### Calculated defect formation energy and maximum shift of a host atom of point defects in crystals that contain strontium

For 10 point defects in crystals that contain strontium, the defect formation energy and maximum shift of a host atom were computed with PBE using the unnamed code, and the results are given in the table.

```
crystal      crystal structure                                             defect  defect formation energy (eV)  max. shift of a host atom (Å)
SrCa3Hg2Sn2              P-4m2  Sr-on-Ca antisite (site 2 of 3), cell of 32 atoms                        -0.012                          0.055
BaSrNb2O6               P4/mmm          O vacancy (4-fold site), cell of 29 atoms                         6.198                          0.062
Sr2VGaO6                 Fm-3m                        V vacancy, cell of 39 atoms                        14.415                          0.137
SrCrO3        cubic perovskite                        O vacancy, cell of 39 atoms                         3.034                          0.142
Sr4Au3PtAs4           P6_3/mmc                   H interstitial, cell of 25 atoms                         0.506                          0.205
SrWO4                   I4_1/a                       Sr vacancy, cell of 23 atoms                        10.891                          0.262
Sr2TiSnO6                 I4/m                       Sr vacancy, cell of 29 atoms                         8.613                          0.334
Sr3VRuO7                  I4mm                   V interstitial, cell of 25 atoms                         4.080                          0.585
BaSrHf2O6                 Cmmm                  Sr interstitial, cell of 31 atoms                         6.390                          1.237
Sr3CaSi8                   R32                  Si interstitial, cell of 25 atoms                         2.231                          1.304
```

Values of the defect formation energy extend from 14.415 eV in the case of the V vacancy in Sr2VGaO6 to -0.012 eV in the case of the Sr-on-Ca antisite in SrCa3Hg2Sn2. No clear relation between the maximum shift of a host atom and the defect formation energy is apparent in this table. The 7 crystals that contain oxygen have a mean defect formation energy of 7.660 eV, compared with 0.908 eV for the rest. Defect energies here are for neutral defects, with atoms exchanged with the pure elements.